### Calculated shear modulus, density, transverse speed of sound and formation energy for crystals of three elements

Calculated quantities: shear modulus, density, transverse speed of sound and formation energy. Set: 12 crystals of three elements. Method: PET-OMAD-S. Program: UPET 0.3.1.

<table>
<tr><th>crystal</th><th>shear modulus (GPa)</th><th>density (g/cm³)</th><th>transverse speed of sound (km/s)</th><th>formation energy (eV/atom)</th></tr>
<tr><td>CuPtMo6 (Pm-3)</td><td>103</td><td>11.704</td><td>3.0</td><td>−0.0107</td></tr>
<tr><td>ZrTaC2 (P4/mmm)</td><td>162</td><td>10.505</td><td>3.9</td><td>−0.8514</td></tr>
<tr><td>NbWSi4 (Cmme)</td><td>135</td><td>7.757</td><td>4.2</td><td>−0.5043</td></tr>
<tr><td>BeGeBi2 (P3m1)</td><td>21</td><td>7.502</td><td>1.7</td><td>0.2835</td></tr>
<tr><td>Cd3SnTe4 (I4/mmm)</td><td>23</td><td>7.225</td><td>1.8</td><td>−0.2811</td></tr>
<tr><td>SrPb3S4 (Pm-3m)</td><td>27</td><td>6.696</td><td>2.0</td><td>−0.9788</td></tr>
<tr><td>CuBTe2 (I-42d)</td><td>41</td><td>6.422</td><td>2.5</td><td>0.1632</td></tr>
<tr><td>Si3Ge3Sn4 (Imm2)</td><td>28</td><td>4.907</td><td>2.4</td><td>0.1007</td></tr>
<tr><td>La2Y2Si3 (P-6m2)</td><td>11</td><td>4.200</td><td>1.6</td><td>−0.3772</td></tr>
<tr><td>Si3Ge2Sn (Imm2)</td><td>36</td><td>4.194</td><td>2.9</td><td>0.0689</td></tr>
<tr><td>Ga2CdS4 (I-4)</td><td>23</td><td>4.062</td><td>2.4</td><td>−0.7061</td></tr>
<tr><td>Mg6SbAs3 (Cm)</td><td>18</td><td>3.685</td><td>2.2</td><td>−0.5385</td></tr>
</table>

On the whole, transverse speed of sound follows shear modulus. Entries with a higher shear modulus mostly show a higher transverse speed of sound. Cd3SnTe4 and Mg6SbAs3 deviate from this tendency. Cd3SnTe4 has the higher shear modulus of the two (23 GPa against 18 GPa), yet its transverse speed of sound is lower than that of Mg6SbAs3 (1.8 km/s against 2.2 km/s).